Point defects in crystals that contain oxygen, with computed substitution energy, distance to the site's neighbours and maximum gap near the Fermi level

Calculations with PBE+D3(BJ) in VASP were carried out for 16 point defects in crystals that contain oxygen, and the resulting substitution energy, distance to the site's neighbours and maximum gap near the Fermi level are tabulated below.

\begin{tabular}{lrrrrr}
\hline
crystal & crystal structure & defect & substitution energy (eV) & mean distance to neighbours (Å) & max. gap near the Fermi level (eV) \\
\hline
PtO2 & CdI2 type & Cl-doped, cell of 27 atoms & 1.8 & 2.36 & 0.820 \\
ZrSnO4 & P-3m1 & Cl-doped, cell of 24 atoms & 2.1 & 2.69 & 1.899 \\
NiO2 & P-3m1 & Co-doped, −0.5\% biaxial strain in the (0001) plane, cell of 27 atoms & -0.5 & 1.87 & 0.383 \\
SrH4O3 & Pmc2\_1 & Y-doped, cell of 32 atoms & 1.2 & 2.77 & 4.181 \\
Al3NO3 & R-3m & C-doped, cell of 28 atoms & 5.0 & 1.96 & 2.340 \\
CdH2O2 & P-3m1 & P-doped, −1.6\% biaxial strain in the (0001) plane, cell of 30 atoms & 4.9 & 1.41 & 0.851 \\
CrO3 & Ama2 & N-doped, cell of 32 atoms & 4.2 & 1.62 & 1.013 \\
Al3InO6 & R3 & Ge-doped, cell of 40 atoms & 5.8 & 1.95 & 3.195 \\
LiHO & P4/nmm & Pd-doped, −1\% biaxial strain in the (001) plane, cell of 24 atoms & 5.2 & 2.18 & 0.893 \\
MgZnO2 & Pmma & In-doped, cell of 32 atoms & 1.4 & 2.16 & 1.266 \\
YIO & P4/nmm & Se-doped, cell of 24 atoms & 2.2 & 3.71 & 3.116 \\
AgIO4 & I-42m & S-doped, cell of 24 atoms & -4.2 & 1.50 & 2.019 \\
BiIO & P4/nmm & Cd-doped, cell of 24 atoms & 1.5 & 2.39 & 1.838 \\
LuScBr2O2 & P4mm & Te-doped, cell of 24 atoms & 2.7 & 3.37 & 2.076 \\
MgAl2SiO6 & P-3m1 & Ga-doped, cell of 40 atoms & 3.2 & 2.00 & 3.081 \\
Bi2BrClO2 & Imma & Cd-doped, cell of 24 atoms & 2.2 & 2.40 & 2.528 \\
\hline
\end{tabular}

No clear relation between the distance to the site's neighbours and the substitution energy can be seen in this table.